Calculations with rigid-ion Morse in LAMMPS gave density, volume per atom, minimum optical phonon frequency and maximum zone-centre phonon frequency without LO shift for 8 crystals of space group P6_3/mmc that contain oxygen. The results are listed below.

```
crystal	density (g/cm³)	volume per atom (Å³)	min. optical phonon at Γ (cm⁻¹)	max. phonon at Γ, no LO shift (cm⁻¹)
BaTiO3	5.82	13.31	69	820
AlCuO2	5.17	9.84	-83	979
SrTiO3	4.85	12.58	37	871
CuScO2	4.58	12.72	-41	865
Mg4ScAlO7	3.16	11.36	33	796
MgO	2.96	11.30	259	616
LiAlO2	2.75	9.95	-177	1147
LiScO2	2.71	12.87	-99	1053
```

LiAlO2 has the highest maximum zone-centre phonon frequency without LO shift in the table, 1147 cm⁻¹. The lowest maximum zone-centre phonon frequency without LO shift belongs to MgO, with 616 cm⁻¹. Crystals with a higher maximum zone-centre phonon frequency without LO shift mostly have a lower minimum optical phonon frequency. BaTiO3 does not follow this. Its maximum zone-centre phonon frequency without LO shift is higher than that of Mg4ScAlO7, 820 cm⁻¹ against 796 cm⁻¹. Yet its minimum optical phonon frequency is higher: 69 cm⁻¹ against 33 cm⁻¹. Phonon frequencies are listed in the table. A negative value marks an imaginary frequency. An imaginary frequency means that the structure is not stable in this form.